Calculations with SevenNet-0+D3(BJ) in SevenNet gave defect formation energy and maximum shift of a host atom for 8 copper interstitials, as tabulated below.

```
crystal,crystal structure,defect,defect formation energy (eV),max. shift of a host atom (Å)
SnSe2,CdI2 type,"Cu interstitial, cell of 28 atoms",0.3,0.29
InTe,P-6m2,"Cu interstitial, cell of 33 atoms",0.7,0.29
Sb2Te3,R-3m,"Cu interstitial, cell of 36 atoms",0.8,0.13
InAs,zinc blende,"Cu interstitial, cell of 33 atoms",1.3,0.06
YNbO4,P2_1,"Cu interstitial, cell of 25 atoms",2.8,0.34
Ba2Ta2O7,Imma,"Cu interstitial, cell of 45 atoms",3.3,0.33
Li2ZrF6,P-31m,"Cu interstitial, cell of 28 atoms",3.7,0.30
Hf3SnO8,P-43m,"Cu interstitial, cell of 25 atoms",5.6,0.43
```

The Cu interstitial in Hf3SnO8 has the highest defect formation energy, 5.6 eV, and the Cu interstitial in SnSe2 the lowest, 0.3 eV. Defect formation energy and maximum shift of a host atom tend to rise together: where defect formation energy is higher, maximum shift of a host atom is usually larger. The Cu interstitial in InAs and the Cu interstitial in SnSe2 run against this tendency. The Cu interstitial in InAs has the higher defect formation energy, 1.3 eV against 0.3 eV, yet its maximum shift of a host atom is smaller: 0.06 Å against 0.29 Å. The same deviation appears for the Cu interstitial in Li2ZrF6 and the Cu interstitial in YNbO4. With 3.7 eV against 2.8 eV, the defect formation energy of the Cu interstitial in Li2ZrF6 is higher. Its maximum shift of a host atom, 0.30 Å, is nevertheless smaller than that of the Cu interstitial in YNbO4, 0.34 Å. Mean defect formation energy is 3.9 eV for the 3 crystals that contain oxygen and 1.4 eV for the rest.